# Calculated mean nearest-neighbour distance and density of crystals of three elements

For this exercise, the mean nearest-neighbour distance and density of 14 crystals of three elements were calculated with PET-OMAD-S, using UPET, and collected in the table below. The column for mean atomic mass did not come from the calculations. It was worked out from the formula.

\begin{tabular}{lrrrr}
\hline
crystal & structure & mean nearest-neighbour distance (Å) & density (g/cm³) & mean atomic mass (u) \\
\hline
RbK2Cl3 & Immm & 3.1269 & 2.3 & 45.0 \\
Si3SnO8 & P3 & 1.6431 & 2.6 & 27.6 \\
Li3VO4 & Pmn2\_1 & 1.8023 & 2.7 & 17.0 \\
NaAlO2 & P6\_3/mmc & 1.9783 & 3.0 & 20.5 \\
Sc5BN6 & P3m1 & 1.9577 & 3.4 & 26.6 \\
GeSeS & Cc & 2.2806 & 4.0 & 61.2 \\
ZrTi3O8 & P-4m2 & 1.9605 & 4.2 & 30.2 \\
KAgBr2 & P-3m1 & 2.9607 & 4.5 & 76.7 \\
Zr3TiO8 & I-42m & 1.9762 & 5.7 & 37.5 \\
GaIn3N4 & Pm & 2.0516 & 6.8 & 58.8 \\
BaAg2As2 & I4/mmm & 2.8180 & 7.4 & 100.6 \\
BiSbTe3 & C2/m & 2.9712 & 7.4 & 142.7 \\
ZrAgGe2 & P4/nmm & 2.7403 & 8.2 & 86.1 \\
TiRu2Si & P4/mmm & 2.5704 & 8.8 & 69.5 \\
\hline
\end{tabular}

The largest mean nearest-neighbour distance in the table belonged to RbK2Cl3, at 3.1269 Å, while Si3SnO8 had the smallest mean nearest-neighbour distance, at 1.6431 Å. When the crystals were compared by mean nearest-neighbour distance and by mean atomic mass, a larger mean nearest-neighbour distance was mostly matched by a higher mean atomic mass. Comparing RbK2Cl3 with ZrAgGe2 gave a counterexample. The mean nearest-neighbour distance of RbK2Cl3, 3.1269 Å, was larger than that of ZrAgGe2, 2.7403 Å, whereas its mean atomic mass, 45.0 u, was lower than the 86.1 u found for ZrAgGe2.